Below are 17 crystals that contain zinc with their static permittivity and minimum optical phonon frequency, all computed at the PBEsol level using VASP.

```
crystal	structure	static relative permittivity	min. optical phonon at Γ (cm⁻¹)
ZnS	NiAs type	80.2	65.68
Mg2ZnS3	P-3m1	23.4	100.28
ZnSnO3	R-3	14.5	115.29
Mg4ZnCdO6	P-3m1	14.1	73.11
Mg2ZnO3	Immm	13.7	159.45
Mg4ZnO5	Immm	12.2	135.49
Mg5ZnO6	C2/m	11.8	138.94
Na2ZnSe2	Ibam	11.8	74.84
Zn3BeTe4	P3m1	10.3	33.76
Zn2SeS	Pmn2_1	9.5	48.60
Zn3SeS2	Imm2	9.5	76.79
Zn2BeSe2S	Imm2	9.3	70.88
Mg2Zn2CdSe5	I-4m2	9.2	43.90
Zn2BeSeS2	Imm2	8.8	83.24
Mg3ZnO4	P-6m2	8.7	149.55
MgZnO2	I-42d	7.4	148.40
Mg3ZnS4	P-43m	7.2	105.01
```

Here the minimum optical phonon frequency does not follow the static permittivity in any obvious way. The 7 crystals that contain oxygen have a mean minimum optical phonon frequency of 131.46 cm⁻¹, the others 70.30 cm⁻¹. Compare Zn2BeSeS2 and Mg3ZnO4. Their static permittivities are close, 8.8 and 8.7, yet their minimum optical phonon frequencies are 83.24 cm⁻¹ and 149.55 cm⁻¹.